# Calculated band gaps of crystals of four elements

I calculated the band gaps of 8 crystals of four elements with r2SCAN, using VASP 6.6.1, and the values are collected below. I used structures that had been relaxed beforehand with PBEsol. Unlike the other columns, the mean atomic mass follows directly from the formula.

```
crystal	mean atomic mass (u)	band gap (eV)
Cd4SnTe4Se (R3m)	115.8	0.0
ZrHfAlPt (F-43m)	122.9	0.0
ZnGaAgPt (F-43m)	109.5	0.0
LaAlBi2O6 (R3)	68.0	3.2
Al2GaInN4 (Pm)	36.8	2.3
YSc4InN6 (C2/m)	39.0	1.2
Co2Cu2AsP (P4mm)	58.5	0.0
InSbTe2S (Pm)	104.8	0.3
```

The 3 crystals that contain aluminium have a mean band gap of 1.8 eV, the others one of 0.3 eV. Crystals with a higher mean atomic mass mostly have a smaller band gap. Compared with YSc4InN6, LaAlBi2O6 has a higher mean atomic mass (68.0 u against 39.0 u) and still a band gap that is larger (3.2 eV against 1.2 eV).